### A look at density, minimum direct gap and volume per atom in crystals of space group Cmmm that contain oxygen

For 10 crystals of space group Cmmm that contain oxygen, the density, minimum direct gap and volume per atom shown below come from calculations with PBEsol, run in VASP. The mean atomic mass is not a result of the calculations. It follows directly from the chemical formula. Calculations of this kind cannot tell whether all of these crystals can actually be made, and some of them exist only on paper.

\begin{tabular}{lrrrr}
\hline
crystal & density (g/cm³) & mean atomic mass (u) & minimum direct gap (eV) & volume per atom (Å³) \\
\hline
WMoO6 & 5.2 & 47 & 0.227 & 14.99 \\
Ti2SnPb3O9 & 8.6 & 65 & 2.367 & 12.58 \\
YTaO4 & 7.0 & 56 & 2.700 & 13.14 \\
TiC3O8 & 3.4 & 18 & 1.259 & 8.75 \\
MgPt3O6 & 10.5 & 71 & 0.341 & 11.13 \\
Cs3TaNb2O9 & 7.3 & 61 & 1.437 & 13.77 \\
Ca3Ti2SnO9 & 4.4 & 32 & 2.733 & 11.95 \\
Ge3PbO8 & 7.3 & 46 & 0.274 & 10.52 \\
Sr3ZrSn2O9 & 6.0 & 49 & 2.967 & 13.66 \\
Ti3PbO8 & 5.9 & 40 & 0.944 & 11.24 \\
\hline
\end{tabular}

Looking at density alone, MgPt3O6 leads with 10.5 g/cm³, and TiC3O8 trails with 3.4 g/cm³. As a rule, mean atomic mass and density rise together in this table. Not every pair fits. With a mean atomic mass of 49 u, Sr3ZrSn2O9 is ahead of Ge3PbO8 at 46 u, but its density of 6.0 g/cm³ is lower than the 7.3 g/cm³ of Ge3PbO8. Roomier packing explains it. In Sr3ZrSn2O9 the volume per atom is 13.66 Å³, while in Ge3PbO8 it is 10.52 Å³, so Sr3ZrSn2O9 ends up less dense despite its heavier atoms.